## Table of degree of spin polarisation near the Fermi level, volume per atom and density for crystals that contain rhodium

The table below lists the degree of spin polarisation near the Fermi level, volume per atom and density of 13 crystals that contain rhodium, calculated with PBEsol in GPAW.

\begin{tabular}{lrrrr}
\hline
crystal & structure & degree of spin polarisation (\%) & volume per atom (Å³) & density (g/cm³) \\
\hline
MnNiRhGe & F-43m & 32.31 & 12.77 & 9.4 \\
MnRh2Sn & Heusler & 2.01 & 15.03 & 10.5 \\
Fe2CoRh & P4/mmm & 63.64 & 12.10 & 9.4 \\
MnRh & CsCl type & 75.92 & 13.45 & 9.7 \\
RhRu & CsCl type & 11.44 & 13.90 & 12.2 \\
Co3Rh & P-6m2 & 25.17 & 11.43 & 10.2 \\
CoRh & Cmcm & 11.51 & 12.30 & 10.9 \\
RhMoS2O2 & Cmmm & 21.27 & 13.99 & 5.8 \\
FeCoPtRh & Pmmm & 1.23 & 12.84 & 13.3 \\
Cu2PtRh & P3m1 & 7.79 & 13.17 & 13.4 \\
Co3Rh3W2 & Amm2 & 6.94 & 12.73 & 13.9 \\
CeIn3Cd2Rh & P-4m2 & 55.65 & 22.48 & 8.6 \\
CaRh2O6 & P-31m & 38.75 & 12.46 & 5.1 \\
\hline
\end{tabular}

The density ranges from 5.1 g/cm³ for CaRh2O6 up to 13.9 g/cm³ for Co3Rh3W2. As a rule, the degree of spin polarisation near the Fermi level goes down as the density goes up, though not in every case. It does not hold for MnRh and RhMoS2O2. Here the crystal with the higher density, MnRh (9.7 g/cm³ against 5.8 g/cm³), is also the one whose degree of spin polarisation near the Fermi level is higher (75.92 % against 21.27 %).